This brief covers 10 crystals of space group R-3m. The volume per atom, degree of spin polarisation near the Fermi level, maximum atomic spin moment and Fermi velocity in the table come from my PBEsol calculations in VASP 6.6.1.

| crystal | volume per atom (Å³) | degree of spin polarisation (%) | max. spin moment of an atom (μB) | mean Fermi velocity (×10⁵ m/s) |
|---|---|---|---|---|
| FeW3 | 14.711 | 28.6 | 2.16 | 4.5 |
| MnW3 | 14.664 | 37.7 | 1.45 | 4.5 |
| FeNi2Au | 12.595 | 63.4 | 2.71 | 3.7 |
| MnPt | 14.438 | 11.0 | 3.54 | 3.7 |
| AlCoAg2 | 14.856 | 56.9 | 1.78 | 3.6 |
| Gd2C | 22.685 | 1.3 | 6.98 | 2.8 |
| Ni3Pt | 11.884 | 76.5 | 0.71 | 2.7 |
| Fe2SeO | 12.316 | 43.2 | 2.91 | 2.3 |
| FeAgO2 | 10.811 | 89.0 | 1.05 | 1.2 |
| LiVTe2 | 22.560 | 95.5 | 2.05 | 1.1 |

Gd2C has the largest maximum atomic spin moment here (6.98 μB), while Ni3Pt has the smallest (0.71 μB). I see a tendency for a higher degree of spin polarisation near the Fermi level to go with a smaller maximum atomic spin moment. It is not without exceptions. Compare FeNi2Au with MnW3: FeNi2Au has the higher degree of spin polarisation near the Fermi level (63.4 % versus 37.7 %), but a maximum atomic spin moment (2.71 μB) that is larger than that of MnW3 (1.45 μB).